## Crystals of space group Cmc2_1 that contain nitrogen and their calculated lattice parameter c, minimum direct gap and isotopically pure lattice thermal conductivity at 300 K

Calculations with r2SCAN in the unnamed plane-wave code supply the lattice parameter c, minimum direct gap and isotopically pure lattice thermal conductivity at 300 K of 6 crystals of space group Cmc2_1 that contain nitrogen, and these values make up the table below.

```
crystal  c (Å)  minimum direct gap (eV)  lattice thermal conductivity at 300 K, single isotopes (W/(m K))
VZn2N3    5.23                     1.63                                                             27.04
Mg2SbN3   5.36                     1.98                                                             41.24
TaZn2N3   5.38                     2.72                                                             23.85
Mg2AsN3   5.04                     3.44                                                             43.40
Zn2PN3    4.93                     3.85                                                             29.95
Mg2PN3    4.71                     5.08                                                             28.15
```

- The minimum direct gap ranges from 1.63 eV for VZn2N3 to 5.08 eV for Mg2PN3.
- In most cases, the crystals whose lattice parameter c is larger are those whose minimum direct gap is smaller.
- The tendency does not hold in every case. Compare TaZn2N3 and VZn2N3: the former has the larger lattice parameter c (5.38 Å against 5.23 Å), but its minimum direct gap is larger (2.72 eV against 1.63 eV).